### Shear modulus, Poisson's ratio and Debye temperature of crystals of space group Imm2 that contain oxygen

We have now calculated the shear modulus, Poisson's ratio and Debye temperature for 15 crystals of space group Imm2 that contain oxygen, using SevenNet-0 in SevenNet 0.13.0, and the results are collected in the table. We did not calculate the mean atomic mass. It is simply worked out from the formula.

| crystal | shear modulus (GPa) | Poisson's ratio | elastic Debye temperature (K) | mean atomic mass (u) |
|---|---|---|---|---|
| MgSiO3 | 84 | 0.28 | 756 | 20.08 |
| TiRuGe2O8 | 89 | 0.30 | 607 | 35.18 |
| Ti2NbSnO8 | 78 | 0.32 | 570 | 36.28 |
| Nb2CO | 85 | 0.35 | 494 | 53.46 |
| AlGaCu2O4 | 57 | 0.34 | 487 | 35.97 |
| Nb2VSnO8 | 59 | 0.32 | 476 | 40.29 |
| NbAlO4 | 29 | 0.39 | 409 | 30.65 |
| Mg2Zn2CdO5 | 37 | 0.35 | 398 | 37.18 |
| MgCo2O3 | 28 | 0.38 | 373 | 31.69 |
| Mg4Cd3O7 | 33 | 0.36 | 372 | 39.03 |
| GaInCu2O4 | 36 | 0.38 | 348 | 46.95 |
| SrRu2PbO6 | 35 | 0.39 | 308 | 59.30 |
| TiNbO4 | 15 | 0.42 | 281 | 34.13 |
| YNbO4 | 16 | 0.42 | 273 | 40.97 |
| Li4Ag4SO3 | 10 | 0.40 | 200 | 44.94 |

On the whole, the Debye temperature goes down as the Poisson's ratio goes up, although some crystals may not fit the trend. The trend does not hold for NbAlO4 compared with Mg4Cd3O7. With 0.39 against 0.36, NbAlO4 has the higher Poisson's ratio, but its Debye temperature of 409 K is higher than that of Mg4Cd3O7, which is 372 K.